For 17 crystals of space group Cmce, the maximum atomic spin moment and formation energy were computed at the PBE+U level in VASP 6.6.1 and are listed here.

| crystal | max. spin moment of an atom (μB) | formation energy (eV/atom) |
|---|---|---|
| Gd2Mn2Al | 7.1 | -0.013 |
| Gd2GaCu2 | 7.0 | -0.338 |
| Eu3GaSn2Sb | 6.8 | -0.542 |
| Mn2Co3O8 | 4.3 | -1.429 |
| CsRbMnO3 | 3.1 | -1.774 |
| CsMnO2 | 4.0 | -1.785 |
| CsBaNiO3 | 2.0 | -1.823 |
| Mn2ZnCr2O8 | 4.1 | -1.859 |
| V2ZnPb2O8 | 0.0 | -1.999 |
| MnBBiO4 | 4.6 | -2.154 |
| KBaMnO3 | 3.8 | -2.223 |
| KSrMnO3 | 3.9 | -2.247 |
| Ba4Co2O7 | 2.9 | -2.392 |
| CsBaVO3 | 1.8 | -2.437 |
| Sr4Co2O7 | 1.9 | -2.451 |
| KBaVO3 | 1.8 | -2.470 |
| Ca4Co2O7 | 3.0 | -2.488 |

Crystals with a larger maximum atomic spin moment mostly had a higher formation energy as well, though not in every case. Ca4Co2O7 and V2ZnPb2O8 went against the tendency. The maximum atomic spin moment was larger for Ca4Co2O7 (3.0 μB) than for V2ZnPb2O8 (0.0 μB), while the formation energy of Ca4Co2O7 (-2.488 eV/atom) was lower than that of V2ZnPb2O8 (-1.999 eV/atom). We saw the same kind of deviation for MnBBiO4 and CsRbMnO3. Here MnBBiO4 showed the larger maximum atomic spin moment (4.6 μB, compared with 3.1 μB for CsRbMnO3), but the formation energy computed for MnBBiO4, -2.154 eV/atom, was lower than the -1.774 eV/atom computed for CsRbMnO3. The formation energy rose steadily along Ca4Co2O7 -2.488 eV/atom, Sr4Co2O7 -2.451 eV/atom, Ba4Co2O7 -2.392 eV/atom, a series in which one element was replaced by the next one down its group.